## Crystals that contain carbon: density and density of states near the Fermi level

The table lists the density and density of states near the Fermi level of 19 crystals that contain carbon, calculated with rev-vdW-DF2 in CP2K.

```
crystal	structure	density (g/cm³)	DOS within 0.2 eV of the Fermi level (states/eV per atom)
Hf2TaC3	Immm	13.378	0.22
Ta3NbC4	Cmmm	12.845	0.33
HfC	rock salt	12.758	0.14
ZrHf2C3	P-3m1	10.614	0.14
ZrWBC	R3m	10.384	0.39
PtSiSnC	P3m1	8.773	0.33
Nb2V2WC5	R-3m	8.648	0.53
VMoC	P3m1	7.516	0.50
ZrNbCN	R3m	7.478	0.33
TiMoCN	P3m1	6.850	0.91
Zr3C2	P-3m1	6.390	0.51
GeSnC8	R3m	5.335	0.16
SnGeSiC	R3m	5.288	0.38
Ti4CN2	I4/mmm	5.003	0.61
VC	P6_3/mmc	4.963	0.68
SiSnC2	Pmm2	4.634	0.34
Si2GeC2	R3m	3.987	0.12
Si5GeC4	P3m1	3.423	0.19
Si5C3	Pm	2.853	0.13
```

The density of states near the Fermi level ranges from 0.12 states/eV per atom for Si2GeC2 to 0.91 states/eV per atom for TiMoCN. The density gives no clear guide to the density of states near the Fermi level here. The mean density of states near the Fermi level is 0.62 states/eV per atom among the 3 crystals that contain nitrogen and 0.32 states/eV per atom among the rest.